# Calculated longitudinal speed of sound, elastic constant C13 and elastic constant C11 of crystals of three elements

The table below lists the longitudinal speed of sound, elastic constant C13 and elastic constant C11 of 15 crystals of three elements, all calculated with PBEsol in VASP.

```
crystal             longitudinal speed of sound (km/s)  C13 (GPa)  C11 (GPa)
Zr2Mo3N5 (P-6m2)                                 7.978      172.8        549
TaNb2Mo3 (P4/mmm)                                5.707      151.8        417
HfZnO3 (R-3)                                     5.163      102.8        305
Ta2Al5Rh (P4/mmm)                                5.664      100.0        230
HfZn2Ge (P4/mmm)                                 4.432       80.4        204
Al2NiCu (R3m)                                    5.938       80.2        181
ThAl8Cu4 (I4/mmm)                                5.632       73.2        198
GaInO2 (R-3m)                                    5.870       57.7        256
InCuO (P4_322)                                   2.969       45.2         59
Hg5Te2Se3 (R3m)                                  2.859       32.8         70
CaZn2As2 (P-3m1)                                 4.638       31.4        133
RbBiS2 (R-3m)                                    3.715       27.7         76
Y4P2Se3 (P-6m2)                                  4.313       24.7        103
InPO4 (P3_121)                                   2.802        8.7         27
CsZnBr3 (P6_3/mmc)                               2.260        5.5         27
```

The longitudinal speed of sound is highest for Zr2Mo3N5, at 7.978 km/s, and lowest for CsZnBr3, at 2.260 km/s. The longitudinal speed of sound and the elastic constant C11 tend to rise together: where the longitudinal speed of sound is higher, the elastic constant C11 is mostly higher too. This is not without exceptions. Al2NiCu, whose longitudinal speed of sound of 5.938 km/s is higher than that of HfZnO3 (5.163 km/s), has an elastic constant C11 of 181 GPa, which is lower than the 305 GPa of HfZnO3. Although the longitudinal speed of sound of TaNb2Mo3 (5.707 km/s) is almost equal to that of ThAl8Cu4 (5.632 km/s), their elastic constants C11 differ markedly, at 417 GPa and 198 GPa.